Table of effective electron mass, minimum direct gap and effective hole mass for crystals of four elements

The table lists the effective electron mass, minimum direct gap and effective hole mass of 15 crystals of four elements, which we calculate with HSE06 in VASP 6.6.1.

```
crystal                electron mass (mₑ)  minimum direct gap (eV)  hole mass (mₑ)
ZnSiBiSb (I2_12_12_1)               0.022                    0.407           0.061
Ga2BAs2P (Imm2)                     0.306                    1.353           0.205
Cu2ZnSnS4 (I-4)                     0.182                    1.485           0.435
MgZrAlIr (F-43m)                    1.138                    2.030           0.561
GaCd2AgS4 (I-42m)                   0.178                    2.117           0.588
LiAlCd2Te4 (I-42m)                  0.163                    2.385           0.348
AlGa3Ag4S8 (C2)                     0.204                    2.476           0.644
MgZn2BeTe4 (P3m1)                   0.158                    2.591           0.356
Mg2ZnCdSe4 (I-42m)                  0.167                    2.658           0.399
Mg2AlCuSe4 (I-42m)                  0.183                    2.746           0.797
Ba2GaIn3O8 (P3)                     0.350                    3.185           0.979
CuCSN (P6_3mc)                      0.789                    3.555           0.757
GaBiTeO6 (P312)                     0.462                    3.812           0.559
SiGe2SnO8 (Immm)                    0.293                    4.177           1.329
La2ScAlO6 (C2/m)                    0.707                    5.585           1.393
```

Sorting the rows by effective hole mass shows that the minimum direct gap mostly grows along with it, so a larger effective hole mass tends to mean a larger minimum direct gap. MgZrAlIr and MgZn2BeTe4 go against this tendency. The effective hole mass of MgZrAlIr is larger (0.561 mₑ against 0.356 mₑ), yet its minimum direct gap is smaller (2.030 eV against 2.591 eV).